**Table of longitudinal speed of sound, transverse speed of sound and formation energy for crystals of space group R3m that contain phosphorus**

The table below lists the longitudinal speed of sound, transverse speed of sound and formation energy of 6 crystals of space group R3m that contain phosphorus, all calculated with PET-MAD-S 1.6 in UPET.

| crystal | longitudinal speed of sound (km/s) | transverse speed of sound (km/s) | formation energy (eV/atom) |
|---|---|---|---|
| K4HgAsP | 3.000 | 1.6 | -0.54 |
| RbK3ZnP2 | 3.592 | 1.9 | -0.53 |
| GaIn6P7 | 4.824 | 2.6 | -0.38 |
| AlIn6P7 | 4.962 | 2.7 | -0.41 |
| In4B3P7 | 5.642 | 3.0 | 0.02 |
| ZnSiAsP | 5.522 | 3.1 | -0.18 |

Of all the crystals here, K4HgAsP has the lowest formation energy, -0.54 eV/atom, and In4B3P7 the highest, 0.02 eV/atom. On the whole, formation energy goes up with longitudinal speed of sound: where the longitudinal speed of sound is higher, the formation energy tends to be higher too. This does not hold for AlIn6P7 and GaIn6P7, though: the longitudinal speed of sound of AlIn6P7 is higher (4.962 km/s compared with 4.824 km/s), yet its formation energy is lower than that of GaIn6P7 (-0.41 eV/atom compared with -0.38 eV/atom).